The formation energy, elastic constant C12 and c-axis lattice thermal conductivity at 300 K listed here for 10 crystals of space group I-42m are calculated values (PET-OMAD-S, UPET).

| crystal | formation energy (eV/atom) | C12 (GPa) | c-axis lattice thermal conductivity at 300 K (W/(m K)) |
|---|---|---|---|
| AlCd2AgSe4 | -0.57 | 48 | 2.5 |
| MgAg2SnS4 | -0.54 | 50 | 1.3 |
| GaCd2AgSe4 | -0.48 | 47 | 2.7 |
| InCd2AgSe4 | -0.46 | 46 | 3.2 |
| Al4As3P | -0.46 | 54 | 38.0 |
| AlAgHg2Se4 | -0.38 | 49 | 0.5 |
| TlCd2AgSe4 | -0.35 | 43 | 3.7 |
| CdAg2SiSe4 | -0.32 | 48 | 0.6 |
| Ga4SbAsP2 | -0.27 | 49 | 20.1 |
| CdAg2GeSe4 | -0.26 | 48 | 0.6 |

The formation energy is highest for CdAg2GeSe4 (-0.26 eV/atom) and lowest for AlCd2AgSe4 (-0.57 eV/atom). No pattern connecting elastic constant C12 and formation energy emerges from this table. The series AlCd2AgSe4 -0.57 eV/atom, GaCd2AgSe4 -0.48 eV/atom, InCd2AgSe4 -0.46 eV/atom, TlCd2AgSe4 -0.35 eV/atom shows the formation energy increasing steadily as the changing element moves down its group.